# Ionisation energy, band gap and electron affinity computed for films that contain germanium

The following table gives calculated values of ionisation energy, band gap and electron affinity for 6 films that contain germanium. All calculations used HSE06@PBE and were run in GPAW. The crystal structures were relaxed beforehand with PBE.

```
crystal         crystal structure              film  ionisation energy (eV)  band gap (eV)  electron affinity (eV)
SiGeN2O(010)                   Cc             8.6 Å                   7.474          3.607                   3.868
SiGe(10-10)                  R-3m   6.9 Å, H-capped                   5.251          2.164                   3.087
SiGe2(100)                   C2/m  12.0 Å, H-capped                   4.734          1.547                   3.187
SiGe3(11-20)                  R3m  12.0 Å, H-capped                   4.716          1.376                   3.340
CaGaGeH(11-20)               P3m1             8.3 Å                   4.298          1.067                   3.231
SiGe5(010)                   Imm2  18.2 Å, H-capped                   4.660          1.028                   3.632
```

The electron affinity is largest for SiGeN2O(010) and smallest for SiGe(10-10), at 3.868 eV and 3.087 eV respectively. No clear trend connects the electron affinity with the band gap for these crystals.